Layer spacing, energy above the bulk and mean nearest-neighbour distance across sheets that contain hafnium

For 13 sheets that contain hafnium, the table gives the layer spacing, energy above the bulk and mean nearest-neighbour distance as calculated with MACE-MPA-0+D3(BJ) in MACE.

<table>
<tr><th>crystal</th><th>form</th><th>layer spacing (Å)</th><th>energy above the bulk (J/m²)</th><th>mean nearest-neighbour distance (Å)</th></tr>
<tr><td>Hf4TiSnS12</td><td>2 layers</td><td>5.6077</td><td>0.40</td><td>2.505</td></tr>
<tr><td>ZrHf2S6</td><td>2 layers</td><td>5.6875</td><td>0.39</td><td>2.539</td></tr>
<tr><td>ZrHf2Ti2S10</td><td>2 layers</td><td>5.7037</td><td>0.41</td><td>2.461</td></tr>
<tr><td>Hf2TiSe3S3</td><td>2 layers</td><td>5.8415</td><td>0.49</td><td>2.523</td></tr>
<tr><td>Hf4Se3S5</td><td>2 layers</td><td>5.8515</td><td>0.43</td><td>2.560</td></tr>
<tr><td>HfSeS</td><td>5 layers</td><td>5.8959</td><td>0.44</td><td>2.576</td></tr>
<tr><td>HfCdCl6</td><td>3 layers</td><td>5.9175</td><td>0.20</td><td>2.486</td></tr>
<tr><td>ZrHf2Se4S2</td><td>2 layers</td><td>5.9504</td><td>0.45</td><td>2.595</td></tr>
<tr><td>HfPt2Se6</td><td>2 layers</td><td>6.0181</td><td>0.60</td><td>2.538</td></tr>
<tr><td>HfSe2</td><td>3 layers</td><td>6.0432</td><td>0.49</td><td>2.670</td></tr>
<tr><td>ZrHf4Se10</td><td>2 layers</td><td>6.0605</td><td>0.47</td><td>2.669</td></tr>
<tr><td>ZrHf3Se8</td><td>2 layers</td><td>6.0608</td><td>0.47</td><td>2.672</td></tr>
<tr><td>LiHf2CuSe5</td><td>2 layers</td><td>6.3030</td><td>0.68</td><td>2.559</td></tr>
</table>

The layer spacing and the energy above the bulk follow a common tendency, with a larger layer spacing generally going with a higher energy above the bulk. The tendency does not hold for ZrHf2Se4S2 and Hf2TiSe3S3. With a layer spacing of 5.9504 Å, ZrHf2Se4S2 exceeds Hf2TiSe3S3 (5.8415 Å) in this respect, but its energy above the bulk of 0.45 J/m² is lower than that of Hf2TiSe3S3, which is 0.49 J/m².